Table of change in volume per atom and distance to the site's neighbours for point defects in crystals that contain molybdenum

We calculate the change in volume per atom and distance to the site's neighbours of 18 point defects in crystals that contain molybdenum with r2SCAN, using the unnamed code, and collect the results below.

| crystal | crystal structure | defect | change in volume (%) | mean distance to neighbours (Å) |
|---|---|---|---|---|
| TaMoN | P4/nmm | 12.5% As | 5.303 | 2.433 |
| W2MoN3 | P3m1 | 25% Zr | 5.006 | 2.097 |
| W3MoSi4Ge4 | I4mm | 12.5% In | 2.669 | 2.755 |
| MoN | WC type | S-doped, cell of 36 atoms | 2.574 | 2.323 |
| CoNi3MoSi7 | R3m | Sn-doped, cell of 36 atoms | 2.364 | 2.473 |
| HfNb3Mo2N6 | P3m1 | Bi-doped, cell of 48 atoms | 2.170 | 2.377 |
| MoP2 | Cmc2_1 | 8.33% Ag | 1.546 | 2.609 |
| Hf2WMoO10 | Cm | 5% N | 1.386 | 2.087 |
| MoSiC2 | P6_3mc | 25% Ta | 1.378 | 2.066 |
| NiMoP | P-62m | 11.1% As | 1.137 | 2.288 |
| Nb2AlMo2C3 | P6_3/mmc | 25% Cd | 1.020 | 3.081 |
| Ir3Mo | P6_3/mmc | 25% Nb | 0.720 | 2.748 |
| WMoO6 | P4cc | F-doped, cell of 32 atoms | 0.451 | 1.973 |
| W3Mo2N5 | Cm | Ta-doped, cell of 30 atoms | 0.342 | 2.177 |
| MoO2 | fluorite | F-doped, cell of 48 atoms | 0.317 | 2.229 |
| InMo3Se3 | P6_3/m | 8.33% Cl | 0.089 | 2.643 |
| W2MoSi6 | C222 | V-doped, cell of 36 atoms | -0.503 | 2.575 |
| MoB2 | P6_3/mmc | 12.5% C | -0.810 | 1.702 |

The table shows no clear relation between the change in volume per atom and the distance to the site's neighbours. The 3 crystals that contain oxygen have a mean distance to the site's neighbours of 2.096 Å, the others 2.423 Å. Nb2AlMo2C3 with 25% Cd has the largest distance to the site's neighbours in the table, at 3.081 Å, and MoB2 with 12.5% C the smallest, at 1.702 Å.